**Defect formation energy, maximum shift of a host atom and maximum gap near the Fermi level, computed for point defects in crystals that contain nickel**

Listed are 8 point defects in crystals that contain nickel. For each, defect formation energy, maximum shift of a host atom and maximum gap near the Fermi level were calculated with r2SCAN+rVV10, using the unnamed code.

```
crystal	crystal structure	defect	defect formation energy (eV)	max. shift of a host atom (Å)	max. gap near the Fermi level (eV)
ScNiSb	half-Heusler	Sb vacancy, cell of 47 atoms	5.5	0.12	0.212
Zr3Ni3Sb4	I-43d	Sb interstitial, cell of 41 atoms	4.8	1.23	0.278
KNiF3	cubic perovskite	Ni vacancy, cell of 39 atoms	4.7	0.18	1.765
MnNiHO3	Cmc2_1	Ni vacancy, cell of 23 atoms	2.6	0.47	0.707
NiO2	P-3m1	F interstitial, cell of 28 atoms	2.2	0.24	0.678
NiWO4	P2/c	W-on-Ni antisite, cell of 24 atoms	1.3	0.07	1.071
Rb4Ni3Pd3S8	C2	Ni-on-Pd antisite (site 3 of 3), cell of 36 atoms	-0.1	0.14	1.124
Mg6NiO8	Fm-3m	Mg interstitial, cell of 31 atoms	-4.7	0.24	2.253
```

Defect formation energy and maximum gap near the Fermi level tend to move in opposite directions across the table. One exception: defect formation energy is 4.7 eV for the Ni vacancy in KNiF3 and 2.2 eV for the F interstitial in NiO2, while maximum gap near the Fermi level is 1.765 eV for the Ni vacancy in KNiF3 and 0.678 eV for the F interstitial in NiO2, so the maximum gap near the Fermi level of the Ni vacancy in KNiF3 is larger despite its higher defect formation energy. The largest value of maximum gap near the Fermi level belongs to the Mg interstitial in Mg6NiO8 (2.253 eV), the smallest to the Sb vacancy in ScNiSb (0.212 eV).

All defects are neutral, and defect energies are given relative to the pure elements as the source and sink of atoms.